# Results on distance to the site's neighbours and maximum gap near the Fermi level for point defects in crystals that contain sulfur

Calculations with SIESTA 5.4.2 at the AM05 level have now been completed for 9 point defects in crystals that contain sulfur, and the table gives their distance to the site's neighbours and maximum gap near the Fermi level.

```
crystal     crystal structure                                             defect  mean distance to neighbours (Å)  max. gap near the Fermi level (eV)
MgHgS2                    R3m  7.14% N, +1.5% biaxial strain in the (0001) plane                            2.090                               0.925
Mg2Zn2SeS3                 Cm  25% Ga, +1.6% biaxial strain in the (10-10) plane                            2.501                               1.016
Rb2GeS3                  C2/m                                           16.7% Br                            2.968                               0.838
AgGaS2                  I-42d                                             25% Zn                            2.349                               0.747
Na2AgBi3S6               C2/m                         Zn-doped, cell of 24 atoms                            2.599                               1.113
As2Se2S                     –                                     16.7% P, sheet                            2.373                               0.805
CdS               zinc blende                         Cl-doped, cell of 32 atoms                            2.779                               1.189
AgPTeS                     Cc                                           12.5% As                            2.374                               0.215
PbS                 rock salt                                           12.5% Au                            2.926                               0.325
```

- Here, maximum gap near the Fermi level seems unrelated to distance to the site's neighbours.
- With almost equal distances to the site's neighbours, 2.373 Å for As2Se2S with 16.7% P and 2.374 Å for AgPTeS with 12.5% As, the two still differ in maximum gap near the Fermi level: 0.805 eV against 0.215 eV.
- For distance to the site's neighbours, the range runs from 2.090 Å for MgHgS2 with 7.14% N up to 2.968 Å for Rb2GeS3 with 16.7% Br.